Point defects in crystals that contain scandium compared by density of states near the Fermi level, change in volume per atom and distance to the site's neighbours

The table lists the density of states near the Fermi level, change in volume per atom and distance to the site's neighbours of 17 point defects in crystals that contain scandium, calculated with PBE in VASP 6.6.1.

| crystal | crystal structure | defect | DOS within 0.4 eV of the Fermi level (states/eV per atom) | change in volume (%) | mean distance to neighbours (Å) |
|---|---|---|---|---|---|
| ScHfCN | R3m | 25% O | 0.118 | -0.09 | 2.33 |
| ScTaB4 | Pmmm | Zr-doped, cell of 24 atoms | 0.146 | 0.71 | 2.49 |
| ScN | rock salt | 12.5% C | 0.195 | 1.42 | 2.28 |
| ScAlAs2 | R-3m | Zn-doped, cell of 28 atoms | 0.224 | 0.33 | 2.72 |
| ScZr3N4 | Pm-3m | O-doped, cell of 32 atoms | 0.309 | 0.07 | 2.35 |
| ScAl3 | P4/mmm | 8.33% Ge, −1.5% biaxial strain in the (001) plane | 0.348 | 0.82 | 2.90 |
| ScCu2 | I4/mmm | Pt-doped, cell of 27 atoms | 0.417 | 0.88 | 2.76 |
| ScRuP | P-62m | 16.7% S | 0.450 | -0.02 | 2.52 |
| Sc3InN | P4/mmm | 25% O, −0.5% biaxial strain in the (001) plane | 0.513 | -0.10 | 2.25 |
| ScTaMo4 | F-43m | 6.25% W | 0.570 | 0.14 | 2.66 |
| YbScSi2 | Amm2 | 6.25% Ga, +0.75% biaxial strain in the (100) plane | 0.585 | 0.43 | 2.49 |
| ScRu3C | Pm-3m | 12.5% Hf | 0.632 | -0.01 | 2.86 |
| ScNi2 | cubic Laves | Lu-doped, cell of 24 atoms | 0.822 | 0.96 | 2.93 |
| Sc3P2 | P4/m | 12.5% As | 0.845 | 0.94 | 2.87 |
| ScOs2 | P6_3/mmc | 8.33% Zr | 0.934 | 0.10 | 3.10 |
| Mg2Sc | I4_1/amd | 12.5% In | 0.961 | 0.52 | 3.38 |
| ScHf2Nb | Pmm2 | 6.25% Na | 1.028 | 0.25 | 3.16 |

As a tendency, the distance to the site's neighbours is larger where the density of states near the Fermi level is higher. Compare Sc3InN with 25% O and Zn-doped ScAlAs2: Sc3InN with 25% O has the higher density of states near the Fermi level (0.513 states/eV per atom, 0.224 states/eV per atom), but the smaller distance to the site's neighbours (2.25 Å, 2.72 Å).

Another exception follows from YbScSi2 with 6.25% Ga and ScAl3 with 8.33% Ge. Although YbScSi2 with 6.25% Ga has a higher density of states near the Fermi level (0.585 states/eV per atom, against 0.348 states/eV per atom for ScAl3 with 8.33% Ge), its distance to the site's neighbours is smaller: 2.49 Å against 2.90 Å. Split the table: 4 crystals contain nitrogen, with a mean density of states near the Fermi level of 0.284 states/eV per atom. The others average 0.612 states/eV per atom. At 1.028 states/eV per atom, the density of states near the Fermi level of ScHf2Nb with 6.25% Na is the highest. At 0.118 states/eV per atom, that of ScHfCN with 25% O is the lowest.